**Crystals that contain hafnium: volume per atom and density of states near the Fermi level**

This table covers volume per atom and density of states near the Fermi level for 17 crystals that contain hafnium. The numbers come from calculations. They were run in CP2K with optB88-vdW. The atomic mass column needs no calculation. The formula fixes it.

```
crystal     structure  mean atomic mass (u)  volume per atom (Å³)  DOS within 0.2 eV of the Fermi level (states/eV per atom)
HfB2           P6/mmm                 66.70                 9.934                                                        0.1
Hf3Te5Se           R3                139.16                30.931                                                        0.2
HfH2           I4/mmm                 60.17                 8.498                                                        0.2
HfSi             Pnma                103.29                17.183                                                        0.2
HfWN2           P-6m2                 97.59                10.895                                                        0.3
HfTa2C3          Immm                 96.07                11.472                                                        0.3
HfAl3          I4/mmm                 64.86                17.222                                                        0.3
HfN       zinc blende                 96.25                14.631                                                        0.3
HfSi2          P6_422                 78.22                16.453                                                        0.4
Hf2SiC           R-3m                 99.27                15.645                                                        0.4
HfSi             Cmmm                103.29                17.947                                                        0.4
HfTiN            Cmmm                 80.12                13.849                                                        0.5
Hf5Se4           I4/m                134.26                21.388                                                        0.5
HfAu2          I4/mmm                190.81                18.629                                                        0.5
Hf2Nb2C3       I4/mmm                 82.69                13.335                                                        0.6
HfMoN2          P-6m2                 75.61                10.864                                                        0.7
HfTi3Ge2         I4mm                 77.89                17.168                                                        1.0
```

Among these crystals, Hf3Te5Se has the largest volume per atom. HfH2 has the smallest one. A larger volume per atom mostly goes with a higher mean atomic mass. The link is not strict. Not every pair fits. HfAl3 has the larger volume per atom, 17.222 Å³ compared with 10.895 Å³ for HfWN2. Its mean atomic mass, 64.86 u, is lower than the 97.59 u of HfWN2.